## Current results on band gaps for crystals that contain mercury

The table below lists the band gaps I have calculated so far for 9 crystals that contain mercury, using HSEsol in the unnamed code. All structures were relaxed beforehand with PBEsol, and I kept them fixed for the calculations reported here. The mean atomic mass in the table is not a calculated result. It follows directly from the formula of each crystal.

```
crystal,mean atomic mass (u),band gap (eV)
CdHgAsBr (R3m),116.96,0.000
Hg2Pb2TeSe3 (Pm),147.51,1.146
MgHgH3F (Amm2),41.15,0.974
Ba2Hg3As2O2 (I4/mmm),117.59,0.000
MgHgO2 (P3m1),64.22,0.862
NaHgP (P6_3mc),84.85,0.000
CoHgPb2O4 (P4/mmm),92.24,0.000
Zn3HgTeS3 (Cm),77.56,0.825
Mg2Hg2TeSe3 (Pm),101.79,0.909
```

Averaged over the 3 crystals that contain tellurium, the band gap is 0.960 eV. For the rest it is 0.306 eV. I looked for a trend between band gap and mean atomic mass but found none that is clear in these data.